We calculated the Fermi velocity, density of states near the Fermi level and mean nearest-neighbour distance of 9 crystals that contain platinum with LAK in VASP 6.6.1, and the table collects the results. The mean atomic mass was obtained from the chemical formula rather than from the calculations.

```
crystal               mean Fermi velocity (×10⁵ m/s)  mean atomic mass (u)  DOS within 0.2 eV of the Fermi level (states/eV per atom)  mean nearest-neighbour distance (Å)
In2Pt (antifluorite)                            11.5                   142                                                        0.4                                2.824
PtRu3 (Cu3Au type)                               6.0                   125                                                        1.0                                2.737
HfPt2 (I4/mmm)                                   4.8                   190                                                        0.4                                2.803
ZnPt3 (Cu3Au type)                               4.4                   163                                                        0.9                                2.795
AlPt3 (Cu3Au type)                               3.9                   153                                                        0.7                                2.777
PtRu3 (Pmm2)                                     3.8                   125                                                        1.1                                2.695
NbCu2Pt (P4/mmm)                                 3.7                   104                                                        1.0                                2.679
Pt3Rh (Cu3Au type)                               3.4                   172                                                        1.8                                2.808
VPt (Pmma)                                       3.2                   123                                                        1.0                                2.686
```

In2Pt has the largest mean nearest-neighbour distance in the table, 2.824 Å, and NbCu2Pt the smallest, 2.679 Å. Comparing any two crystals, the one with the higher mean atomic mass usually has the larger mean nearest-neighbour distance too. The tendency does not hold for HfPt2 and In2Pt. Although HfPt2 has the higher mean atomic mass, 190 u compared with 142 u, its mean nearest-neighbour distance of 2.803 Å is smaller than the 2.824 Å of In2Pt.